**Elastic constant C13 and density results for crystals of four elements**

The table below lists the elastic constant C13 and density of 12 crystals of four elements, calculated with PBEsol in the unnamed plane-wave code.

```
crystal,structure,C13 (GPa),density (g/cm³)
TaWMo2N2,P4mm,211,13.553
Y2ScAlO6,P-6m2,127,4.593
Ba5Ta2Nb2O15,P-3m1,74,7.244
Ta2Nb3CN4,I4/mmm,141,11.069
Li3TaSe3S,R3m,9,3.346
ScInW2O8,P-3m1,19,5.099
MgCdGe2P4,I-4,57,3.827
Zr3Al3PdRh2,P-62m,146,7.246
MgGaInTe4,I-4,22,5.224
VMo4Si2Ge,I4/mcm,146,8.350
Al2Ga2Sb3As,R3m,29,4.827
Hf2TiNbN4,I-4m2,116,10.726
```

TaWMo2N2 came out with the highest elastic constant C13, 211 GPa. At the other end, Li3TaSe3S gave 9 GPa. In most cases, the crystals with the higher density also showed the higher elastic constant C13. ScInW2O8 and MgCdGe2P4 went against this trend. ScInW2O8 had the higher density of the two (5.099 g/cm³ against 3.827 g/cm³), yet its elastic constant C13 was lower: 19 GPa against 57 GPa. A mean elastic constant C13 of 156 GPa was found for the 3 crystals that contain nitrogen, compared with 70 GPa for the remainder.

These calculations did not establish whether every crystal listed could be made. Some of them existed only on paper.